## Computed lattice parameter c and effective hole mass for a set of crystals of space group Amm2

For 6 crystals of space group Amm2, the lattice parameter c and effective hole mass were calculated with GFN1-xTB using tblite 0.8.0, and the results are collected in the table below.

```
crystal	c (Å)	hole mass (mₑ)
Si3SnC4	9.12	0.858
B4AsP2N	8.83	0.226
GeSnC14	7.63	0.581
Si3PbC4	9.32	0.957
B4AsP3	9.22	0.226
B8SbAsP6	9.30	0.220
```

Si3PbC4 tops the table for effective hole mass with 0.957 mₑ, while B8SbAsP6 comes last with 0.220 mₑ. In this table, the effective hole mass and the lattice parameter c show no clear relationship. Averaged over the 3 crystals that contain boron, the effective hole mass is 0.224 mₑ. The remaining crystals average 0.799 mₑ.